Volume per atom, formation energy and density of crystals of space group P-3m1 that contain nickel

Calculated volume per atom, formation energy and density are tabulated for 15 crystals of space group P-3m1 that contain nickel. Calculations were done with PBEsol in GPAW.

```
crystal      volume per atom (Å³)  formation energy (eV/atom)  density (g/cm³)
Ba2NiPtSe6                   24.4                     -0.9050              6.8
NiAu3Sn4                     20.8                     -0.2510             11.2
MnNiTe2                      18.9                     -0.1176              8.1
In3Ni2                       17.2                     -0.2226              8.9
Ni2RuGe6                     15.7                     -0.1979              7.7
Co2NiGe6                     14.7                     -0.2384              7.7
Ni2Pt3                       14.3                      0.1872             16.4
Ga3Ni2                       13.6                     -0.4628              8.0
Al2Ni                        13.5                     -0.3082              4.6
Al3Ni2                       13.5                     -0.6212              4.9
Ni6Cu2AuSn3                  13.3                     -0.1673             10.7
Co2NiSi6                     12.7                     -0.5567              5.0
Fe8Ni3Cu                     11.2                      0.0857              8.5
Fe3Co2Ni                     11.1                      0.0228              8.6
Al2Ni9Ge                     10.9                     -0.4058              8.3
```

Of all entries, Ni2Pt3 has the highest formation energy (0.1872 eV/atom) and Ba2NiPtSe6 the lowest (-0.9050 eV/atom). Where the formation energy is higher, the density is usually higher as well. Against this trend, the density of MnNiTe2 (8.1 g/cm³) is lower than that of NiAu3Sn4 (11.2 g/cm³), even though the formation energy of MnNiTe2 (-0.1176 eV/atom) is higher than that of NiAu3Sn4 (-0.2510 eV/atom). One more exception concerns Ni2RuGe6 and Al2Ni9Ge. The formation energy is higher for Ni2RuGe6 (-0.1979 eV/atom) than for Al2Ni9Ge (-0.4058 eV/atom), while the density of Ni2RuGe6 (7.7 g/cm³) is lower than that of Al2Ni9Ge (8.3 g/cm³). Down one group of the periodic table, with all else fixed, the formation energy increases steadily: Al3Ni2 -0.6212 eV/atom, Ga3Ni2 -0.4628 eV/atom, In3Ni2 -0.2226 eV/atom.